Computed band gap, electron affinity and ionisation energy for films with (010) faces

Each row is one of 9 films with (010) faces, and the columns give its band gap, electron affinity and ionisation energy as calculated with r2SCAN using VASP 6.6.1. Before these calculations, the structures had been relaxed with a different method, PBE.

```
crystal	crystal structure	film	band gap (eV)	electron affinity (eV)	ionisation energy (eV)
Pb6SeS5(010)	C2/m	19.2 Å	0.5	3.98	4.49
RuP4(010)	P-1	13.2 Å	0.3	5.05	5.33
AlIn2AsP2(010)	Imm2	12.4 Å	1.6	3.85	5.42
Si2Ge2SnC(010)	Cm	7.4 Å	0.4	4.38	4.78
ZrTiO4(010)	P2_12_12	7.7 Å	3.0	3.74	6.72
GaCuSeS(010)	Cc	7.8 Å	1.4	3.97	5.40
AlGaInP3(010)	Imm2	6.0 Å	0.7	4.84	5.56
GaIn5As6(010)	Cm	19.4 Å	0.5	4.50	5.05
Li2CuO2(010)	Immm	3.7 Å	1.1	2.40	3.52
```

The electron affinity ranges from 2.40 eV for Li2CuO2(010) up to 5.05 eV for RuP4(010). In most cases a crystal with a larger electron affinity than another has a smaller band gap. An exception is AlIn2AsP2(010): its electron affinity is larger than that of Li2CuO2(010) (3.85 eV against 2.40 eV), yet its band gap is larger (1.6 eV against 1.1 eV). The same happens with AlGaInP3(010) and Si2Ge2SnC(010): the electron affinity of AlGaInP3(010) is larger (4.84 eV against 4.38 eV), but its band gap of 0.7 eV is larger than the 0.4 eV of Si2Ge2SnC(010). Take the 3 crystals that contain phosphorus. Their mean electron affinity is 4.58 eV, against 3.83 eV for the others.